# Lattice parameter c, minimum optical phonon frequency, volume per atom and band gap for a set of crystals of space group Pna2_1

This file holds lattice parameter c, minimum optical phonon frequency, volume per atom and band gap for 7 crystals of space group Pna2_1. The values come from PBE calculations run in the unnamed plane-wave code.

```
crystal	c (Å)	min. optical phonon at Γ (cm⁻¹)	volume per atom (Å³)	band gap (eV)
MgGeN2	5.227	159.6	12.094	2.613
ZnSiN2	5.069	138.2	10.552	3.202
ZnGeN2	5.248	125.2	11.732	1.657
MgGeP2	6.525	76.6	22.657	1.373
TiZnO3	7.673	60.6	10.437	2.838
LiInS2	6.579	55.6	23.432	2.202
MgGeAs2	6.806	52.6	25.583	0.642
```

Among these crystals, the volume per atom of MgGeAs2 is largest, at 25.583 Å³. The volume per atom of TiZnO3 is smallest, at 10.437 Å³. Sorting by volume per atom roughly reverses the order by band gap. Crystals with a larger volume per atom mostly have a smaller band gap. MgGeN2 is an exception. Its volume per atom is larger than that of ZnGeN2 (12.094 Å³ against 11.732 Å³). Yet its band gap is larger: 2.613 eV against 1.657 eV. The volume per atom increases step by step down the group: MgGeN2 12.094 Å³, MgGeP2 22.657 Å³, MgGeAs2 25.583 Å³. Band gaps from PBE are usually smaller than measured ones.